**Crystals that contain selenium and their calculated mean nearest-neighbour distance, minimum direct gap and effective hole mass**

For this numerical experiment the mean nearest-neighbour distance, minimum direct gap and effective hole mass of 8 crystals that contain selenium were calculated with rev-vdW-DF2, using CP2K 2026.2, and the results are collected in the following table. The mean atomic mass listed for each crystal follows from its formula alone and does not come from the calculations.

```
crystal            mean nearest-neighbour distance (Å)  minimum direct gap (eV)  mean atomic mass (u)  hole mass (mₑ)
Pb8Te4SeS3 (R-3m)                                3.122                      0.5                 146.4            0.12
PbBi2Se4 (R-3m)                                  2.990                      0.3                 134.4            0.17
Sc4Te3Se3 (P2/m)                                 2.724                      0.6                  80.0            0.29
BaYSe2F (P4/mmm)                                 2.703                      1.7                  80.6            0.41
ZnPb3Se3S (R3m)                                  2.599                      1.3                 119.5            0.55
Hf5Se7S3 (Cm)                                    2.595                      0.7                 102.8            0.26
Al2TeSe (R3m)                                    2.574                      1.1                  65.1            0.31
CdPSe3 (R-3)                                     2.356                      1.2                  76.1            0.94
```

The minimum direct gap spans a range from 0.3 eV for PbBi2Se4 up to 1.7 eV for BaYSe2F. A general tendency emerges from the data, in that a larger minimum direct gap is usually found in crystals with a larger effective hole mass. Not all crystals follow the trend, as CdPSe3 and BaYSe2F show. The effective hole mass is larger for CdPSe3 (0.94 mₑ versus 0.41 mₑ), but the minimum direct gap of CdPSe3, 1.2 eV, is smaller than that of BaYSe2F, 1.7 eV.